Calculated effective hole mass and transverse speed of sound of crystals of space group P3m1

Below are calculated values for 10 crystals of space group P3m1. The table gives the effective hole mass and transverse speed of sound, computed with PBE in the unnamed code.

| crystal | hole mass (mₑ) | transverse speed of sound (km/s) |
|---|---|---|
| Zn3Cd3Se5S | 0.285 | 1.94 |
| Zn3Te2Se | 0.177 | 2.10 |
| Zn2Cd2SeS3 | 0.349 | 2.16 |
| Mg6TeSe4S | 0.513 | 2.21 |
| Be2CdHgS4 | 0.558 | 2.40 |
| Al3GaIn2P6 | 0.319 | 3.40 |
| ScGaN2 | 2.637 | 3.62 |
| ScGa5N6 | 0.539 | 3.84 |
| Al3GaIn2N6 | 0.663 | 4.04 |
| GaAlN2 | 0.664 | 4.91 |

- The effective hole mass is largest for ScGaN2 (2.637 mₑ) and smallest for Zn3Te2Se (0.177 mₑ).
- In general, a larger effective hole mass goes with a higher transverse speed of sound.
- Mg6TeSe4S and Al3GaIn2P6 break the tendency. With 0.513 mₑ, Mg6TeSe4S has a larger effective hole mass than Al3GaIn2P6, which has 0.319 mₑ. Yet the transverse speed of sound of Mg6TeSe4S, 2.21 km/s, is lower than that of Al3GaIn2P6, 3.40 km/s.
- The 4 crystals that contain nitrogen have a mean effective hole mass of 1.126 mₑ. The others have a mean of 0.367 mₑ.

These calculations do not show whether all of these crystals can be made. Some exist only on paper.